This covers 7 crystals of space group I4_1/amd that contain carbon. For each one the table gives density and lattice parameter a, calculated with r2SCAN in the unnamed code.

| crystal | density (g/cm³) | a (Å) |
|---|---|---|
| ZrHfC2 | 9.5 | 4.6761 |
| Sc2C | 3.2 | 4.6406 |
| HfNbC2 | 10.4 | 4.5513 |
| ZrTiC2 | 5.8 | 4.5470 |
| HfTiC2 | 9.1 | 4.5045 |
| TiNbC2 | 6.4 | 4.4063 |
| TiTaC2 | 9.9 | 4.3959 |

In this set, lattice parameter a and density look unrelated. TiTaC2 has the smallest lattice parameter a here, 4.3959 Å. At the other end is ZrHfC2, with 4.6761 Å. The mean lattice parameter a is 4.4634 Å for the 4 crystals that contain titanium. For all others it is 4.6227 Å.